### Crystals that contain selenium compared by band gap and effective electron mass

Each row of the table is one of 14 crystals that contain selenium, and the columns give the band gap and effective electron mass. These values were obtained by calculation with PBEsol+D3(BJ) in GPAW 26.7.0. The geometry of each crystal comes from an earlier relaxation with PBEsol, a separate method.

```
crystal           band gap (eV)  electron mass (mₑ)
Zn3CdSeS3 (R3m)             1.4                0.14
Mg10TeSe8S (Cm)             1.7                0.18
Cd3Te2Se (Imm2)             0.5                0.05
Zn3SeS2 (I-4m2)             1.7                0.14
KInSe2 (R-3m)               1.1                0.14
GeSn3Se8 (C2)               1.1                0.17
Zn10TeSe8S (Cm)             0.9                0.10
Ge3SnSe8 (C2)               1.3                0.24
BeCdSeS (P3m1)              0.9                0.15
MgZn8CdSe10 (Pm)            1.2                0.10
K4SeS (R-3m)                2.2                0.33
Cd3SeS2 (I-4m2)             0.8                0.09
MgCd2Se3 (Imm2)             1.1                0.10
Cd4SeS3 (P-43m)             0.9                0.09
```

Scanning the band gap column, you will find the largest value for K4SeS, at 2.2 eV, and the smallest for Cd3Te2Se, at 0.5 eV. As a rough rule, crystals with a larger effective electron mass also tend to have a larger band gap.

BeCdSeS and MgZn8CdSe10 run against this tendency. BeCdSeS has the larger effective electron mass of the two (0.15 mₑ and 0.10 mₑ), while its band gap is smaller (0.9 eV and 1.2 eV). Averaged over the 7 crystals that contain cadmium, the band gap is 1.0 eV, compared with 1.4 eV for the remaining crystals.